The table below lists the ionisation energy and band gap of 15 films with (100) faces, all calculated with LDA in Quantum ESPRESSO 7.5. Before these calculations, the crystal structures had been relaxed with PBE.

| crystal | crystal structure | film | ionisation energy (eV) | band gap (eV) |
|---|---|---|---|---|
| MgF2(100) | – | 9 Å, F at the surface | 9.8 | 6.14 |
| Si2CN4(100) | Aea2 | 13.8 Å | 6.9 | 3.65 |
| GaPO4(100) | I-4 | 10.0 Å | 8.7 | 3.01 |
| Mg2ClF3(100) | – | 9 Å, Cl at the surface | 7.4 | 2.98 |
| CaTa2O6(100) | P4_2/mnm | 9.8 Å | 7.9 | 2.88 |
| Al2BN3(100) | Cmc2_1 | 8.9 Å | 5.2 | 2.76 |
| ScAlO3(100) | C2/m | 10.6 Å | 7.7 | 2.75 |
| Si4Ge(100) | C2/m | 11.3 Å, H-capped | 4.9 | 1.05 |
| LiBeAs(100) | P4/nmm | 9.4 Å | 4.4 | 1.04 |
| Al2GaP2N(100) | I-4m2 | 7.3 Å | 5.2 | 0.77 |
| Sc2GeTe4(100) | I-4m2 | 8.9 Å | 5.0 | 0.57 |
| GaIn2Sb3(100) | I-4m2 | 9.2 Å | 4.7 | 0.40 |
| Al2CO(100) | Ima2 | 7.9 Å | 5.1 | 0.27 |
| LaSbTe(100) | P4/nmm | 8.8 Å | 4.7 | 0.18 |
| PdPtS2(100) | – | 9 Å, S at the surface | 5.7 | 0.15 |

There is a general trend in the table for the band gap to be larger where the ionisation energy is higher. The trend does not hold for PdPtS2(100) and LiBeAs(100). PdPtS2(100) has a higher ionisation energy than LiBeAs(100) (5.7 eV and 4.4 eV). Its band gap of 0.15 eV is still smaller than the 1.04 eV of LiBeAs(100). The largest band gap in this set belongs to MgF2(100) (6.14 eV). The smallest belongs to PdPtS2(100) (0.15 eV). Similar ionisation energy does not guarantee similar band gap: Al2BN3(100) has 5.2 eV and 2.76 eV, while Al2CO(100) has 5.1 eV and 0.27 eV.